# Calculated elastic constant C33, elastic constant C13, elastic constant C12 and volume per atom of crystals that contain barium

The table below lists the elastic constant C33, elastic constant C13, elastic constant C12 and volume per atom of 10 crystals that contain barium, all calculated with PBE+D3(BJ) in CP2K 2026.2.

```
crystal	C33 (GPa)	C13 (GPa)	C12 (GPa)	volume per atom (Å³)
BaSi2 (P6/mmm)	101	33	58.1	24.2
BaBiS2Br (I4mm)	33	8	36.8	32.0
BaBiSe2Br (I4mm)	33	8	34.8	35.2
BaAlSi (P-6m2)	79	22	32.9	27.0
BaHgO2 (R-3m)	135	39	27.6	24.7
BaAlGe (P-6m2)	71	21	27.1	28.2
Ba3Si2 (P4_32_12)	63	25	20.1	32.8
K2BaS2 (P-3m1)	36	20	19.5	32.5
Ba3Ge2 (P4_32_12)	58	20	16.4	34.8
Ba3Si (P6_3/mcm)	12	5	4.8	55.0
```

Of all entries, Ba3Si shows the largest volume per atom and BaSi2 the smallest. Crystals with a larger volume per atom tend to have a lower elastic constant C33. Not every pair follows this pattern. Although Ba3Ge2 has a larger volume per atom than BaBiS2Br, 34.8 Å³ versus 32.0 Å³, its elastic constant C33 of 58 GPa is higher than that of BaBiS2Br, which is 33 GPa.